For 11 crystals that contain molybdenum I computed the maximum zone-centre phonon frequency without LO shift and Young's modulus with PBE in the unnamed code, and the results are collected in the table below. The mean atomic mass column comes straight from the chemical formula rather than from the calculations.

| crystal | mean atomic mass (u) | max. phonon at Γ, no LO shift (cm⁻¹) | Young's modulus (GPa) |
|---|---|---|---|
| AlWMo2N4 (Cm) | 57.34 | 767.31 | 152.99 |
| Zn3Mo (Cu3Au type) | 73.02 | 239.30 | 192.35 |
| WMo (Cmme) | 139.90 | 247.12 | 347.52 |
| Hf2Mo5N7 (C2/m) | 66.77 | 597.14 | 258.65 |
| W2MoSi6 (Fmmm) | 70.24 | 432.33 | 434.40 |
| Hf2V2WMo (C2/m) | 123.11 | 325.20 | 148.72 |
| TaWMo2 (Cmm2) | 139.17 | 242.50 | 297.35 |
| Nb2V2WMo (C2/m) | 94.58 | 386.57 | 207.09 |
| WMoN2 (P3m1) | 76.95 | 704.48 | 204.73 |
| Ti2V2WMo (C2/m) | 79.57 | 369.15 | 141.56 |
| Zr2V2WMo (C2/m) | 94.02 | 311.88 | 134.65 |

The Young's modulus is highest for W2MoSi6, at 434.40 GPa, and lowest for Zr2V2WMo, at 134.65 GPa. Sorting by Young's modulus tells little about the mean atomic mass here, as the two do not appear to be related.

The 4 crystals that contain vanadium have a mean Young's modulus of 158.00 GPa, against 269.71 GPa for the rest. Along Ti2V2WMo 141.56 GPa, Zr2V2WMo 134.65 GPa, Hf2V2WMo 148.72 GPa, where a single element is replaced by the next one down its group, the Young's modulus goes up and down.